**Crystals that contain oxygen: band gap and elastic constant C12**

Calculated values of the band gap and elastic constant C12 for 11 crystals that contain oxygen are collected in the table. The calculations used PBE in SIESTA.

```
crystal	structure	band gap (eV)	C12 (GPa)
CaZnO2	P-6m2	0.922	111.8
Mg2SiO4	spinel	4.527	98.0
NaCdO2	P4/mmm	0.000	87.0
CuO	P4_2/mmc	0.000	74.6
KTaO3	cubic perovskite	2.040	74.5
KNbO3	cubic perovskite	1.384	69.6
Rb2MoO4	spinel	4.285	20.6
CsAu3O2	P-3m1	1.703	18.8
NaInO	half-Heusler	0.000	16.4
KNaO	half-Heusler	1.715	14.9
K3AuO	Pm-3m	0.522	12.0
```

Sorting by band gap does not bring the elastic constant C12 into any recognisable order for this set.